Point defects in crystals that contain indium: maximum gap near the Fermi level, substitution energy, distance to the site's neighbours and change in volume per atom

Below you will find 6 point defects in crystals that contain indium with their maximum gap near the Fermi level, substitution energy, distance to the site's neighbours and change in volume per atom, all of them computed with PBEsol in VASP 6.6.1.

```
crystal   crystal structure                      defect  max. gap near the Fermi level (eV)  substitution energy (eV)  mean distance to neighbours (Å)  change in volume (%)
Sc3InN4                R-3m  Pb-doped, cell of 32 atoms                                0.39                     2.345                            2.317                 0.803
InCuO2                 R-3m  Cd-doped, cell of 28 atoms                                0.67                     1.755                            2.300                 0.632
Ga2InN3              Cmc2_1  Mg-doped, cell of 24 atoms                                1.14                    −0.279                            2.084                −1.611
GaInO3                  R32   F-doped, cell of 40 atoms                                1.35                     0.163                            2.143                 1.734
Ga2In3N5                 Cm  Al-doped, cell of 30 atoms                                0.40                    −2.893                            1.918                −2.590
InAlN2                  R3m  Sn-doped, cell of 28 atoms                                0.78                     0.657                            2.071                 0.530
```

The smallest distance to the site's neighbours belongs to Al-doped Ga2In3N5, at 1.918 Å. The largest belongs to Pb-doped Sc3InN4, at 2.317 Å. Crystals with a higher substitution energy mostly have a larger distance to the site's neighbours as well. Compare Sn-doped InAlN2 and Mg-doped Ga2InN3: the substitution energy is higher for Sn-doped InAlN2 (0.657 eV, against −0.279 eV), but the distance to the site's neighbours is smaller (2.071 Å, against 2.084 Å).

The energies refer to neutral defects, with the pure elements as the source and sink for atoms.